# Films with (10-10) faces that contain tin, calculated mean nearest-neighbour distance, surface energy and density of states near the Fermi level

The table lists the mean nearest-neighbour distance, surface energy and density of states near the Fermi level of 6 films with (10-10) faces that contain tin, calculated with PBEsol in Quantum ESPRESSO 7.5.

| crystal | crystal structure | film | mean nearest-neighbour distance (Å) | surface energy (J/m²) | DOS within 0.2 eV of the Fermi level (states/eV per atom) |
|---|---|---|---|---|---|
| LiAuSn2(10-10) | P-3m1 | 15.0 Å | 2.68 | 0.8 | 0.443 |
| CuAuSn2(10-10) | P-3m1 | 14.7 Å | 2.64 | 0.8 | 0.438 |
| CdNiSn2(10-10) | P-3m1 | 14.6 Å | 2.61 | 0.9 | 0.467 |
| CoCu3Sn4(10-10) | P-3m1 | 7.0 Å | 2.53 | 1.1 | 0.704 |
| CoCuSn2(10-10) | P-3m1 | 6.9 Å | 2.49 | 1.2 | 0.658 |
| Ni6Cu2AuSn3(10-10) | P-3m1 | 10.9 Å | 2.49 | 1.6 | 0.624 |

The density of states near the Fermi level is highest for CoCu3Sn4(10-10) and lowest for CuAuSn2(10-10), at 0.704 states/eV per atom and 0.438 states/eV per atom. The surface energy mostly follows the density of states near the Fermi level, being higher in crystals whose density of states near the Fermi level is higher. Against this, CoCu3Sn4(10-10) has a higher density of states near the Fermi level than Ni6Cu2AuSn3(10-10) (0.704 states/eV per atom against 0.624 states/eV per atom) but a lower surface energy (1.1 J/m² against 1.6 J/m²). Mean density of states near the Fermi level: 0.502 states/eV per atom for the 3 crystals that contain gold, 0.610 states/eV per atom for the rest.